Volume per atom and density of crystals that contain nitrogen

The table lists the volume per atom and density of 11 crystals that contain nitrogen. All values were calculated with rev-vdW-DF2 in VASP.

| crystal | structure | volume per atom (Å³) | density (g/cm³) |
|---|---|---|---|
| WMoN2 | P-3m1 | 10.1 | 12.7 |
| AgBiHN | R3m | 15.9 | 8.7 |
| NbCrN | P4/nmm | 11.2 | 7.8 |
| HfNCl | R-3m | 16.9 | 7.5 |
| V2InN | P6_3/mmc | 13.1 | 7.3 |
| Zr2CN | P4/mmm | 12.5 | 6.9 |
| Sn2NF | Pmn2_1 | 18.9 | 6.0 |
| GaN | Fmm2 | 13.8 | 5.1 |
| InP2N3 | P6/mmm | 13.1 | 4.6 |
| CdSiNCl | P3m1 | 18.0 | 4.4 |
| InB5N6 | Cm | 8.9 | 3.9 |

Sn2NF has the largest volume per atom in the table, 18.9 Å³. The smallest volume per atom belongs to InB5N6, at 8.9 Å³. The volume per atom does not follow the density in any consistent way here. Density is the mean atomic mass divided by the volume per atom. With the mass in u and the volume in Å³, multiplying by 1.6605 gives g/cm³. Splitting the table helps here. The 3 crystals that contain indium have a mean volume per atom of 11.7 Å³, the others one of 14.7 Å³.